The table below lists the electron affinity, ionisation energy and band gap of 7 sheets that contain oxygen, all calculated with PBE0@PBE in GPAW 26.7.0. All structures were relaxed with r2SCAN+D3(BJ) before these calculations.

```
crystal          form  electron affinity (eV)  ionisation energy (eV)  band gap (eV)
AgNO2        3 layers                    4.80                     7.8           3.04
Ge2CO2       3 layers                    5.05                     8.7           3.67
PbO          3 layers                    2.01                     5.9           3.92
BiClO        2 layers                    4.18                     8.5           4.34
MgH2O2   single layer                    0.64                     6.3           5.64
CaH2O2       3 layers                    0.54                     6.6           6.07
AlHO2        5 layers                    0.60                     7.3           6.71
```

The largest band gap in the table belongs to AlHO2, at 6.71 eV, while AgNO2 has the smallest, at 3.04 eV. The electron affinity and the band gap broadly move in opposite directions: a larger electron affinity usually comes with a smaller band gap. Ge2CO2 and AgNO2 go against this tendency: with an electron affinity of 5.05 eV, Ge2CO2 exceeds AgNO2 (4.80 eV) in this respect, yet its band gap, 3.67 eV, is larger than that of AgNO2, 3.04 eV.